Results for crystals of space group Pm-3m that contain fluorine: formation energy, entropy at 298 K and linear thermal expansion coefficient at 300 K

For 17 crystals of space group Pm-3m that contain fluorine, the formation energy, entropy at 298 K and linear thermal expansion coefficient at 300 K were calculated with PBEsol using VASP 6.6.1. The results are tabulated below.

```json
[
  {"crystal": "Na4HF3", "formation energy (eV/atom)": -2.0871, "entropy at 298 K (J/(K·mol of atoms))": 24.2, "linear thermal expansion at 300 K (×10⁻⁶/K)": 32.98},
  {"crystal": "Ca3CdF8", "formation energy (eV/atom)": -3.5165, "entropy at 298 K (J/(K·mol of atoms))": 24.2, "linear thermal expansion at 300 K (×10⁻⁶/K)": 18.11},
  {"crystal": "Ca3PbF8", "formation energy (eV/atom)": -3.5488, "entropy at 298 K (J/(K·mol of atoms))": 26.5, "linear thermal expansion at 300 K (×10⁻⁶/K)": 19.75},
  {"crystal": "CaCd3F8", "formation energy (eV/atom)": -2.6204, "entropy at 298 K (J/(K·mol of atoms))": 26.5, "linear thermal expansion at 300 K (×10⁻⁶/K)": 17.73},
  {"crystal": "BaSr3F8", "formation energy (eV/atom)": -3.9446, "entropy at 298 K (J/(K·mol of atoms))": 28.6, "linear thermal expansion at 300 K (×10⁻⁶/K)": 18.21},
  {"crystal": "Sr3PbF8", "formation energy (eV/atom)": -3.5655, "entropy at 298 K (J/(K·mol of atoms))": 29.4, "linear thermal expansion at 300 K (×10⁻⁶/K)": 18.82},
  {"crystal": "Cd3PbF8", "formation energy (eV/atom)": -2.2083, "entropy at 298 K (J/(K·mol of atoms))": 30.2, "linear thermal expansion at 300 K (×10⁻⁶/K)": 20.20},
  {"crystal": "Ba3SrF8", "formation energy (eV/atom)": -3.9295, "entropy at 298 K (J/(K·mol of atoms))": 30.8, "linear thermal expansion at 300 K (×10⁻⁶/K)": 18.22},
  {"crystal": "K4HF3", "formation energy (eV/atom)": -2.0949, "entropy at 298 K (J/(K·mol of atoms))": 31.5, "linear thermal expansion at 300 K (×10⁻⁶/K)": 35.57},
  {"crystal": "Ba3PbF8", "formation energy (eV/atom)": -3.5344, "entropy at 298 K (J/(K·mol of atoms))": 33.2, "linear thermal expansion at 300 K (×10⁻⁶/K)": 20.88},
  {"crystal": "CaPb3F8", "formation energy (eV/atom)": -2.7515, "entropy at 298 K (J/(K·mol of atoms))": 33.2, "linear thermal expansion at 300 K (×10⁻⁶/K)": 22.99},
  {"crystal": "SrPb3F8", "formation energy (eV/atom)": -2.7642, "entropy at 298 K (J/(K·mol of atoms))": 34.2, "linear thermal expansion at 300 K (×10⁻⁶/K)": 22.90},
  {"crystal": "CdPb3F8", "formation energy (eV/atom)": -2.3049, "entropy at 298 K (J/(K·mol of atoms))": 34.6, "linear thermal expansion at 300 K (×10⁻⁶/K)": 24.13},
  {"crystal": "RbK3F4", "formation energy (eV/atom)": -2.7037, "entropy at 298 K (J/(K·mol of atoms))": 35.6, "linear thermal expansion at 300 K (×10⁻⁶/K)": 34.42},
  {"crystal": "HgPb3F8", "formation energy (eV/atom)": -2.1282, "entropy at 298 K (J/(K·mol of atoms))": 36.1, "linear thermal expansion at 300 K (×10⁻⁶/K)": 25.61},
  {"crystal": "Rb3KF4", "formation energy (eV/atom)": -2.6813, "entropy at 298 K (J/(K·mol of atoms))": 39.1, "linear thermal expansion at 300 K (×10⁻⁶/K)": 35.03},
  {"crystal": "Cs4HF3", "formation energy (eV/atom)": -2.0522, "entropy at 298 K (J/(K·mol of atoms))": 43.9, "linear thermal expansion at 300 K (×10⁻⁶/K)": 38.38}
]
```

The highest formation energy in the table belonged to Cs4HF3 (-2.0522 eV/atom), the lowest to BaSr3F8 (-3.9446 eV/atom). Where the linear thermal expansion coefficient at 300 K was larger, the formation energy was usually higher too.

An exception appeared between Ba3PbF8 and CaCd3F8. The linear thermal expansion coefficient at 300 K was 20.88 ×10⁻⁶/K for Ba3PbF8 and 17.73 ×10⁻⁶/K for CaCd3F8, but the formation energy was -3.5344 eV/atom and -2.6204 eV/atom, so the formation energy of Ba3PbF8 was lower. The series Ca3PbF8 -3.5488 eV/atom, Sr3PbF8 -3.5655 eV/atom, Ba3PbF8 -3.5344 eV/atom differed in one element only, taken down a group, yet the formation energy went up at some steps and down at others.